Below are 8 crystals of space group P4/m. Their density and mean nearest-neighbour distance come from calculations with PET-MAD-S 1.6 in UPET 0.3.1. The mean atomic mass is not a calculated result. It follows from the formula.

```
crystal    density (g/cm³)  mean nearest-neighbour distance (Å)  mean atomic mass (u)
Cs2BaSnI6              4.1                               3.3588                128.33
Ta2Ga3                11.9                               2.6357                114.21
Hf5TiSi4              10.0                               2.5902                105.27
Na2LiSbI6              4.0                               3.0840                 93.61
HfTi5Si4               5.6                               2.5269                 53.02
Li2BiSbO6              6.1                               2.0649                 44.06
MgTi11Si8              4.2                               2.5007                 38.78
LuYB4C4                5.9                               1.7443                 35.52
```

In the table, the mean nearest-neighbour distance ranges from 1.7443 Å for LuYB4C4 to 3.3588 Å for Cs2BaSnI6. So Cs2BaSnI6 has the largest mean nearest-neighbour distance and LuYB4C4 the smallest mean nearest-neighbour distance. Crystals with a higher mean atomic mass mostly have a larger mean nearest-neighbour distance as well. This is a trend, not a strict rule. Compare Ta2Ga3 with Na2LiSbI6. The mean atomic mass is higher for Ta2Ga3 (114.21 u) than for Na2LiSbI6 (93.61 u). But the mean nearest-neighbour distance of Ta2Ga3 (2.6357 Å) is smaller than that of Na2LiSbI6 (3.0840 Å).